The change in volume per atom and distance to the site's neighbours shown below were not measured but calculated, with r2SCAN+rVV10 in the unnamed plane-wave code, for 15 manganese-doped crystals.

```
crystal,crystal structure,defect,change in volume (%),mean distance to neighbours (Å)
TiRu,CsCl type,"Mn-doped, cell of 32 atoms",-0.6,2.610
ZnSe,wurtzite,"Mn-doped, cell of 36 atoms",0.6,2.507
BaSi2,Pnma,"Mn-doped, cell of 24 atoms",-0.3,2.563
InGaZnO4,R3m,"Mn-doped, cell of 28 atoms",0.8,2.045
RuP2,Pnnm,"Mn-doped, cell of 24 atoms",-1.0,2.322
HgSe,P3_221,"Mn-doped, cell of 24 atoms",-1.7,2.528
Hg3TeS2,P3m1,"Mn-doped, cell of 24 atoms",-1.4,2.525
Hf3N4,I-43d,"Mn-doped, cell of 28 atoms",-0.2,2.323
AlN,zinc blende,"Mn-doped, cell of 54 atoms",0.5,1.964
CaF2,fluorite,"Mn-doped, cell of 24 atoms",-1.9,2.276
CuAgHgSnS4,I-4,"Mn-doped, cell of 64 atoms",1.0,2.391
MgZn2Hg3O6,P3m1,"Mn-doped, cell of 36 atoms",0.3,1.928
InN,wurtzite,"Mn-doped, cell of 36 atoms",-1.3,1.992
BiFeO3,R3c,"Mn-doped, cell of 30 atoms",-3.0,2.101
RuSi,CsCl type,"Mn-doped, cell of 32 atoms",-1.0,2.445
```

Knowing the change in volume per atom of a crystal in this table does not tell us much about its distance to the site's neighbours, since the two show no clear relation here. If we separate the crystals that contain oxygen from the others, we find a mean distance to the site's neighbours of 2.025 Å for these 3 and 2.370 Å for the remaining ones. If we sort the table by distance to the site's neighbours, Mn-doped TiRu comes out on top with 2.610 Å, and Mn-doped MgZn2Hg3O6 sits at the bottom with 1.928 Å.